So far, 7 crystals of space group Cm that contain boron have been calculated with PBEsol in the unnamed plane-wave code, and their density and band gap are listed in the table. The mean atomic mass is not a calculated result but follows from the formula.

| crystal | mean atomic mass (u) | density (g/cm³) | band gap (eV) |
|---|---|---|---|
| Hf3Ta3BC5 | 96 | 13.600 | 0.00 |
| Mn5Fe5Si2B4 | 41 | 7.114 | 0.00 |
| InBN2 | 38 | 6.331 | 0.87 |
| Ga3BAs3N | 57 | 5.460 | 0.00 |
| B2AsN | 28 | 4.935 | 1.85 |
| AlBAs2 | 47 | 4.374 | 0.51 |
| Sc2Al3BN6 | 22 | 3.272 | 1.77 |

Averaged over the 4 crystals that contain nitrogen, the band gap is 1.12 eV, compared with 0.17 eV for all others. As a rule, a higher mean atomic mass goes along with a smaller band gap in this table. Against this trend, B2AsN has a higher mean atomic mass than Sc2Al3BN6 (28 u and 22 u), but its band gap of 1.85 eV is larger than the 1.77 eV of Sc2Al3BN6.